For 13 crystals that contain selenium, the table gives the Young's modulus and elastic constant C44 as obtained from LDA calculations carried out with CP2K 2026.2. No calculation enters the mean atomic mass. It follows from the formula of each crystal.

| crystal | structure | Young's modulus (GPa) | mean atomic mass (u) | C44 (GPa) |
|---|---|---|---|---|
| GeSb2Te2Se2 | R-3m | 83 | 104 | 54.2 |
| Zn2TeSe | P-4m2 | 74 | 84 | 37.8 |
| Bi2SbSe3 | P3m1 | 68 | 129 | 35.6 |
| Bi3SbSe6 | R3m | 72 | 122 | 35.2 |
| ScSb3Te2Se4 | R3m | 62 | 98 | 24.9 |
| SnPb2SeS2 | I4/mmm | 89 | 113 | 19.7 |
| Mo2TeSe2S | R3m | 91 | 85 | 18.8 |
| Sc2Te2Se | R-3m | 61 | 85 | 18.5 |
| CdSiSe2 | P-6m2 | 39 | 75 | 17.8 |
| In2Se3 | R-3m | 58 | 93 | 15.8 |
| Cd4TeSeS2 | P3m1 | 43 | 90 | 13.2 |
| Hg2TeSe | R3m | 39 | 152 | 12.2 |
| Al4TeSe2S | R3m | 48 | 53 | 9.4 |

As a rule, though not always, a crystal with a higher elastic constant C44 also has a higher Young's modulus. Bi2SbSe3 and Mo2TeSe2S go against this trend. Bi2SbSe3 has the higher elastic constant C44 of the two (35.6 GPa against 18.8 GPa), yet its Young's modulus, 68 GPa, is lower than that of Mo2TeSe2S, 91 GPa. Of the crystals listed, GeSb2Te2Se2 has the highest elastic constant C44, 54.2 GPa, and Al4TeSe2S the lowest, 9.4 GPa.